Formation energy, density and volume per atom for a set of crystals of space group Imm2 that contain sulfur

We calculated the formation energy, density and volume per atom of 11 crystals of space group Imm2 that contain sulfur with r2SCAN in GPAW and give the results in the table. The mean atomic mass needs no calculation of the crystal. It is fixed by the chemical formula.

| crystal | formation energy (eV/atom) | density (g/cm³) | mean atomic mass (u) | volume per atom (Å³) |
|---|---|---|---|---|
| TaNbCS | -0.804 | 9.83 | 79.48 | 13.42 |
| Ti2SeS | -1.450 | 5.36 | 51.69 | 16.00 |
| Hf2SeS | -1.505 | 10.63 | 117.00 | 18.29 |
| Ti2Cr2CuAgS8 | -1.126 | 4.04 | 44.83 | 18.41 |
| MgZn2Hg2S5 | -0.825 | 5.27 | 71.65 | 22.57 |
| Zn2CdHg2S5 | -0.652 | 5.79 | 80.47 | 23.08 |
| In4Cu4Se7S | -0.568 | 5.58 | 81.15 | 24.16 |
| BaSrSn2S6 | -1.208 | 4.35 | 65.47 | 24.97 |
| GeAs2Te2S2 | 0.043 | 5.12 | 77.40 | 25.12 |
| GaSbTeS2 | -0.242 | 4.12 | 76.64 | 30.87 |
| Cd2HgTe2S | -0.471 | 6.21 | 118.78 | 31.77 |

The density is highest for Hf2SeS (10.63 g/cm³) and lowest for Ti2Cr2CuAgS8 (4.04 g/cm³). In most cases a crystal whose mean atomic mass is higher than another's also has a density that is higher.

Compare GaSbTeS2 and Ti2SeS: the mean atomic mass is 76.64 u for GaSbTeS2 and 51.69 u for Ti2SeS, while the density is 4.12 g/cm³ and 5.36 g/cm³. So here the higher mean atomic mass goes with the lower density. Volume per atom: 30.87 Å³ for GaSbTeS2, 16.00 Å³ for Ti2SeS. This explains why GaSbTeS2 is the less dense of the two although its atoms are heavier. Density is mass over volume, and here the volume wins. With a mean atomic mass of 117.00 u for Hf2SeS and 118.78 u for Cd2HgTe2S, the two are close in mean atomic mass. Their densities, 10.63 g/cm³ and 6.21 g/cm³, are not.